## Band gap, formation energy and density for a set of crystals of space group I-42d

Below are 8 crystals of space group I-42d with their band gap, formation energy and density, all calculated with PBE using VASP.

```json
[
  {"crystal": "VS2", "band gap (eV)": 0.00, "formation energy (eV/atom)": -0.6170, "density (g/cm³)": 2.522},
  {"crystal": "BeSnP2", "band gap (eV)": 0.91, "formation energy (eV/atom)": -0.2359, "density (g/cm³)": 3.914},
  {"crystal": "AlCuO2", "band gap (eV)": 0.00, "formation energy (eV/atom)": -1.8967, "density (g/cm³)": 4.501},
  {"crystal": "CuInS2", "band gap (eV)": 0.00, "formation energy (eV/atom)": -0.4881, "density (g/cm³)": 4.607},
  {"crystal": "In2AsP", "band gap (eV)": 0.00, "formation energy (eV/atom)": -0.2354, "density (g/cm³)": 4.977},
  {"crystal": "ZnGeAs2", "band gap (eV)": 0.00, "formation energy (eV/atom)": -0.1626, "density (g/cm³)": 5.079},
  {"crystal": "GaCuTe2", "band gap (eV)": 0.19, "formation energy (eV/atom)": -0.2850, "density (g/cm³)": 5.700},
  {"crystal": "GaInN2", "band gap (eV)": 0.31, "formation energy (eV/atom)": -0.1581, "density (g/cm³)": 6.410}
]
```

Crystals with a higher formation energy mostly have a higher density. The tendency does not hold for BeSnP2 against CuInS2. With a formation energy of -0.2359 eV/atom against -0.4881 eV/atom, BeSnP2 still has a density of 3.914 g/cm³, which is lower than the 4.607 g/cm³ of CuInS2. Those that contain indium, 3 in all, average 5.331 g/cm³ in density. The remaining crystals average 4.343 g/cm³. Of these, GaInN2 has the highest density (6.410 g/cm³) and VS2 the lowest density (2.522 g/cm³).